Comparison of sheets that contain bromine by calculated electron affinity and minimum direct gap

The table collects the calculated electron affinity and minimum direct gap of 9 sheets that contain bromine, obtained with PBE+D3(BJ) as implemented in GPAW 26.7.0.

| crystal | form | electron affinity (eV) | minimum direct gap (eV) |
|---|---|---|---|
| YBr3 | 3 layers | 3.604 | 3.8 |
| InBr3 | 2 layers | 4.503 | 2.8 |
| BiBr3 | 2 layers | 4.230 | 2.8 |
| AgSbBr4 | 2 layers | 4.624 | 1.4 |
| MgBr2 | 2 layers | 2.623 | 4.7 |
| CaHBr | 2 layers | 2.694 | 4.2 |
| InSb2Se4Br | 2 layers | 4.370 | 1.2 |
| Nb3Br8 | 2 layers | 4.268 | 0.2 |
| CaCdBr4 | 3 layers | 4.161 | 3.3 |

Across the table, a larger minimum direct gap mostly coincides with a smaller electron affinity. One deviation is seen for InBr3 compared with Nb3Br8: the minimum direct gap is larger for InBr3 (2.8 eV) than for Nb3Br8 (0.2 eV), whereas the electron affinity of InBr3 (4.503 eV) is larger than that of Nb3Br8 (4.268 eV). The electron affinity is largest for AgSbBr4 (4.624 eV) and smallest for MgBr2 (2.623 eV).